### Ionisation energy, electron affinity, surface energy and mean nearest-neighbour distance across a set of films that contain zirconium

Below are the ionisation energy, electron affinity, surface energy and mean nearest-neighbour distance of 9 films that contain zirconium. All values come from calculations with r2SCAN in the unnamed code.

| crystal | crystal structure | film | ionisation energy (eV) | electron affinity (eV) | surface energy (J/m²) | mean nearest-neighbour distance (Å) |
|---|---|---|---|---|---|---|
| Ba2ZrO4(100) | I4/mmm | 6.3 Å | 3.73 | 0.961 | 1.0 | 2.2369 |
| ZrZnN2(11-20) | P3m1 | 8.2 Å | 4.47 | 1.982 | 1.6 | 1.9666 |
| ZrHfO4(001) | P-42_1m | 6.4 Å | 6.57 | 2.016 | 1.7 | 1.9533 |
| BaZrO3(100) | I4/mcm | 11.9 Å | 6.16 | 2.116 | 1.3 | 2.1605 |
| ZrTiO4(100) | Pmn2_1 | 5.8 Å | 7.82 | 3.222 | 0.4 | 1.8417 |
| ZrGe2O6(11-20) | P-31m | 9.8 Å | 7.85 | 3.631 | 1.4 | 1.8692 |
| ZrGeTe4(110) | Cmc2_1 | 3.9 Å | 5.25 | 3.760 | 0.4 | 2.6838 |
| ScZrTaO6(100) | P4_2nm | 7.2 Å | 7.90 | 4.044 | 1.3 | 1.9565 |
| ZrGeO4(010) | Cmmm | 13.4 Å | 7.66 | 5.830 | 1.2 | 1.9207 |

Where the mean nearest-neighbour distance is larger, the ionisation energy is usually lower. An exception is ScZrTaO6(100) against ZrTiO4(100): ScZrTaO6(100) has the larger mean nearest-neighbour distance of the two (1.9565 Å against 1.8417 Å), yet its ionisation energy of 7.90 eV is higher than that of ZrTiO4(100) (7.82 eV). Among these crystals, ZrGeTe4(110) has the largest mean nearest-neighbour distance, at 2.6838 Å, while ZrTiO4(100) has the smallest, at 1.8417 Å. With a mean nearest-neighbour distance of 1.9666 Å for ZrZnN2(11-20) and 1.9533 Å for ZrHfO4(001), the two are almost alike in this respect, while their ionisation energies of 4.47 eV and 6.57 eV differ clearly.